Calculations with vdW-DF-cx in VASP were made for 11 crystals that contain manganese, and the net spin moment per atom and density of states near the Fermi level obtained from them are listed below.

```
crystal     structure  net moment per atom (μB)  DOS within 0.2 eV of the Fermi level (states/eV per atom)
MnCo2Si       Heusler                     1.249                                                      0.305
MnB2           P6/mmm                     0.581                                                      0.322
BaMn2Pb2       I4/mmm                     0.000                                                      0.409
BaMn2Sn2       I4/mmm                     0.000                                                      0.409
MnCoRuSi        F-43m                     1.000                                                      0.543
Mn2GaNiN       P4/mmm                     0.632                                                      0.575
MnAl2        fluorite                     0.892                                                      0.823
TaMnAlRu        F-43m                     0.233                                                      0.855
BaMn2In2       I4/mmm                     0.000                                                      1.100
MnNiPtRu         Pmmm                     0.686                                                      1.119
MnCo3Ni3Pt      P-4m2                     1.139                                                      1.507
```

In this table, knowing the density of states near the Fermi level of a crystal said little about its net spin moment per atom. The 3 crystals that contain barium had a mean net spin moment per atom of 0.000 μB, the others one of 0.801 μB. These calculations said nothing about whether all the crystals could actually be made, and several existed only on paper.